## Computed elastic constant C11, elastic constant C12 and degree of spin polarisation near the Fermi level of crystals of space group P4/mmm

The table lists elastic constant C11, elastic constant C12 and degree of spin polarisation near the Fermi level for 10 crystals of space group P4/mmm. I calculated every value with PBEsol, running the unnamed code.

\begin{tabular}{lrrr}
\hline
crystal & C11 (GPa) & C12 (GPa) & degree of spin polarisation (\%) \\
\hline
Co2NiSn & 275.92 & 163.29 & 77.3 \\
SrCaRu2O6 & 332.60 & 130.07 & 9.0 \\
Ag2PtIr & 332.46 & 146.07 & 3.1 \\
ZrRuN2 & 419.20 & 310.45 & 24.7 \\
Gd4BiSbO4 & 135.76 & 65.90 & 8.6 \\
Nb2CoRu & 282.45 & 173.92 & 7.1 \\
ZrCrN2 & 470.68 & 168.53 & 16.2 \\
Fe6AuPt & 236.73 & 164.98 & 59.6 \\
FeNi6Pt & 319.87 & 191.90 & 62.0 \\
MnAl2Ir & 378.03 & 82.92 & 69.3 \\
\hline
\end{tabular}

No clear link shows up between the elastic constant C12 and the degree of spin polarisation near the Fermi level in this set. Looking at degree of spin polarisation near the Fermi level, Co2NiSn comes out highest at 77.3 % and Ag2PtIr lowest at 3.1 %. Averaged over the 3 crystals that contain ruthenium, the degree of spin polarisation near the Fermi level comes to 13.6 %. For the rest it is 42.3 %.